We calculated the maximum atomic spin moment and formation energy of 15 crystals that contain manganese with PBEsol, using GPAW, and collected the results in this table. The mean atomic mass column comes straight from the chemical formula, not from the calculations.

```
crystal,max. spin moment of an atom (μB),formation energy (eV/atom),mean atomic mass (u)
TaMnB4 (R3m),1.30,-0.48,46.52
VMnP2 (P-3m1),1.36,-0.73,41.96
MnAl2Fe (P4/mmm),2.12,-0.29,41.19
MnZn3 (Cmmm),2.63,0.06,62.77
Mn3W (Fm-3m),2.37,0.07,87.16
Sr2Mn2O5 (Pbam),3.44,-2.27,40.57
MnCr2O4 (I4_1md),4.10,-1.82,31.85
Ti2MnFe (P4/mmm),0.61,-0.39,51.63
MnFe2Ni6Pt3 (Pmm2),3.34,-0.16,92.00
MnFe2PtGe2 (P3m1),2.88,-0.12,84.49
MnCdO3 (I4/mcm),2.52,-1.37,43.07
Sc4MnZnSe8 (F-43m),4.05,-1.35,66.57
Mn2FeC6N6 (P-31m),4.26,0.22,21.46
Mn3Fe4Co (C2/m),2.33,0.07,55.89
MnMo (P4/mmm),0.87,0.13,75.44
```

For this set, the maximum atomic spin moment and the mean atomic mass look largely unrelated. At 4.26 μB, the maximum atomic spin moment of Mn2FeC6N6 is the largest maximum atomic spin moment here. The smallest maximum atomic spin moment is that of Ti2MnFe, at 0.61 μB. MnCr2O4 and Sc4MnZnSe8 nearly match in maximum atomic spin moment (4.10 μB and 4.05 μB), while their values of mean atomic mass, 31.85 u and 66.57 u, are clearly apart.